The table lists the mean nearest-neighbour distance and surface energy of 8 films that contain tungsten. We calculate all values with SevenNet-l3i5 in SevenNet 0.13.0.

| crystal | crystal structure | film | mean nearest-neighbour distance (Å) | surface energy (J/m²) |
|---|---|---|---|---|
| NbW2Mo2(010) | Cm | 9.0 Å | 2.693 | 2.76 |
| W3Mo2(010) | Fmmm | 9.0 Å | 2.691 | 2.98 |
| WP2(010) | Cmc2_1 | 11.1 Å | 2.276 | 0.78 |
| Nb2WCN2(010) | Amm2 | 4.4 Å | 2.107 | 2.34 |
| NbWSi4(100) | C2/m | 4.0 Å | 2.594 | 1.25 |
| TiWN2(10-10) | P-3m1 | 7.4 Å | 2.086 | 1.68 |
| WMo2(010) | C2/m | 4.4 Å | 2.656 | 2.53 |
| W3Si4Ge2(110) | C2/m | 7.6 Å | 2.523 | 1.93 |

W3Mo2(010) has the highest surface energy in the table (2.98 J/m²), and WP2(010) has the lowest surface energy (0.78 J/m²). The surface energy and the mean nearest-neighbour distance follow a common trend: where the surface energy is higher, the mean nearest-neighbour distance is usually larger too. The trend does not hold for Nb2WCN2(010) and NbWSi4(100). Although the surface energy of Nb2WCN2(010) is higher (2.34 J/m² against 1.25 J/m²), its mean nearest-neighbour distance is smaller (2.107 Å against 2.594 Å). TiWN2(10-10) and WP2(010) form another exception. TiWN2(10-10) has the higher surface energy (1.68 J/m² versus 0.78 J/m²), yet its mean nearest-neighbour distance is smaller (2.086 Å versus 2.276 Å). Averaged over the 3 crystals that contain molybdenum, the surface energy is 2.76 J/m². The other crystals give a mean of 1.60 J/m².